# Calculated volume per atom and density of crystals of space group Pmn2_1

The following table covers 14 crystals of space group Pmn2_1. The volume per atom and density given there were calculated in UPET 0.3.1 with PET-OMat-S+D3(BJ). The column for mean atomic mass requires no calculation, since it follows from the formula.

| crystal | volume per atom (Å³) | density (g/cm³) | mean atomic mass (u) |
|---|---|---|---|
| SiGeO4 | 8.72 | 5.2 | 27 |
| TiGeO4 | 10.05 | 5.1 | 31 |
| VAsO5 | 13.25 | 3.7 | 29 |
| NiRuGe2 | 14.01 | 9.0 | 76 |
| SnO | 18.08 | 6.2 | 67 |
| TaIrS4 | 18.64 | 7.4 | 84 |
| PbO | 19.04 | 9.7 | 112 |
| Al2AsP | 21.45 | 3.1 | 40 |
| Ga2AsP | 21.50 | 4.7 | 61 |
| SnSeS | 24.24 | 5.2 | 77 |
| TaIrTe4 | 25.22 | 9.7 | 147 |
| In2AsP | 27.02 | 5.2 | 84 |
| Hg2SeS | 27.71 | 7.7 | 128 |
| HgCdTe2 | 34.94 | 6.8 | 142 |

The volume per atom is largest for HgCdTe2 and smallest for SiGeO4, at 34.94 Å³ and 8.72 Å³. There is a general tendency for the mean atomic mass to be higher where the volume per atom is larger. For Al2AsP and NiRuGe2 the tendency is reversed. The volume per atom is 21.45 Å³ for Al2AsP and 14.01 Å³ for NiRuGe2, while the mean atomic mass is 40 u and 76 u, so that the mean atomic mass of Al2AsP is lower despite its larger volume per atom. The tendency does not hold for Ga2AsP and TaIrS4 either. Of these two, Ga2AsP has the larger volume per atom (21.50 Å³ versus 18.64 Å³), and yet its mean atomic mass of 61 u is lower than that of TaIrS4, which is 84 u. Averaged over the 3 crystals that contain germanium, the volume per atom is 10.93 Å³. For the remaining crystals it is 22.83 Å³. The volume per atom increases steadily down the group in the series Al2AsP 21.45 Å³, Ga2AsP 21.50 Å³, In2AsP 27.02 Å³.